Defect formation energy and density of states near the Fermi level of point defects in crystals that contain niobium from calculation

The table below collects the calculated defect formation energy and density of states near the Fermi level of 9 point defects in crystals that contain niobium, obtained with r2SCAN in the unnamed plane-wave code.

```
crystal   crystal structure                                               defect  defect formation energy (eV)  DOS within 0.4 eV of the Fermi level (states/eV per atom)
NbSi3C4                P3m1           Si vacancy (site 3 of 3), cell of 31 atoms                         6.064                                                       0.26
TiNbCN                P-6m2  N vacancy (next to 1 Nb and 4 Ti), cell of 35 atoms                         3.477                                                       0.45
Nb7Ru                I4/mmm           Nb vacancy (site 3 of 3), cell of 31 atoms                         3.467                                                       0.93
Nb5Ge3B            P6_3/mcm          Nb vacancy (17-fold site), cell of 35 atoms                         2.787                                                       0.44
NbAlCo2             Heusler                  Nb-on-Co antisite, cell of 32 atoms                         2.557                                                       0.33
Ta2NbC3               P-3m1           C vacancy (next to 6 Ta), cell of 23 atoms                         0.891                                                       0.35
TaNb4Mo5             P4/mmm    Ta-on-Mo antisite (site 3 of 3), cell of 40 atoms                         0.283                                                       0.74
Ti5Nb                P6/mmm                  Ti-on-Nb antisite, cell of 36 atoms                        -0.018                                                       1.14
TaNbC2                 R-3m                  Ta-on-Nb antisite, cell of 28 atoms                        -0.096                                                       0.32
```

No clear connection between the defect formation energy and the density of states near the Fermi level appears in these data. Averaged over the 4 crystals that contain carbon, the density of states near the Fermi level comes to 0.34 states/eV per atom, while the others average 0.72 states/eV per atom. With 1.14 states/eV per atom, the Ti-on-Nb antisite in Ti5Nb has the highest density of states near the Fermi level in the table, and the Si vacancy in NbSi3C4 has the lowest, at 0.26 states/eV per atom. Similar in defect formation energy (3.477 eV and 3.467 eV), the crystals the N vacancy in TiNbCN and the Nb vacancy in Nb7Ru nonetheless differ markedly in density of states near the Fermi level, at 0.45 states/eV per atom and 0.93 states/eV per atom.